Table of volume per atom and electron mean free path at 300 K: crystals of space group Pm-3m

The table gives volume per atom and electron mean free path at 300 K for 11 crystals of space group Pm-3m, calculated with r2SCAN in the unnamed plane-wave code.

| crystal | volume per atom (Å³) | electron mean free path at 300 K (nm) |
|---|---|---|
| La3SnO | 25.9 | 3 |
| Y3MgO | 22.6 | 9 |
| Hf4O | 18.2 | 6 |
| La3AlN | 26.5 | 6 |
| Sc3AlO | 16.7 | 5 |
| Hf3TiN4 | 11.2 | 3 |
| Ti3CdC | 15.1 | 4 |
| MgSc3O | 18.0 | 8 |
| Y3InO | 21.7 | 5 |
| Hf3TaC4 | 12.1 | 10 |
| InNi3N | 11.3 | 11 |

The table shows no clear tendency connecting volume per atom with electron mean free path at 300 K. With volume per atom 11.2 Å³ for Hf3TiN4 and 11.3 Å³ for InNi3N, the two are close, yet their electron mean free paths at 300 K differ clearly: 3 nm against 11 nm.